# Mean nearest-neighbour distance and formation energy of crystals that contain molybdenum

We calculated the mean nearest-neighbour distance and formation energy of 15 crystals that contain molybdenum with PBE, using GPAW 26.7.0. The results are given in the table.

```
crystal	structure	mean nearest-neighbour distance (Å)	formation energy (eV/atom)
Ru4WMo3	P-6m2	2.74	0.0673
W5Mo	Cmmm	2.75	-0.0023
W2Mo	I4/mmm	2.75	-0.0042
HfTaMo2Si4	Pmmm	2.60	-0.1974
Ti2RuMo	P2/m	2.61	-0.2497
WMoSi3Ge	P4mm	2.62	-0.3001
Mo3Si	Pm-3n	2.52	-0.3217
MoSn3S8	R-3m	2.52	-0.3774
W2MoSi6	Immm	2.61	-0.3842
HfNb2Mo2C5	Imm2	2.21	-0.4098
VMoN2	P4/mmm	2.12	-0.4712
HfTiMoN3	P3m1	2.17	-1.1389
HfTiMoN3	Pm	2.12	-1.2004
Re2MoO9	I4/mmm	1.88	-1.7473
NbMoO4	I-4m2	2.03	-2.0953
```

Where the mean nearest-neighbour distance is larger, the formation energy is usually higher too. WMoSi3Ge and HfTaMo2Si4 go against this tendency. The mean nearest-neighbour distance of WMoSi3Ge is larger (2.62 Å against 2.60 Å), yet its formation energy is lower (−0.3001 eV/atom against −0.1974 eV/atom). W2MoSi6 and Mo3Si are also an exception. W2MoSi6 has the larger mean nearest-neighbour distance (2.61 Å against 2.52 Å), yet its formation energy is lower (−0.3842 eV/atom against −0.3217 eV/atom).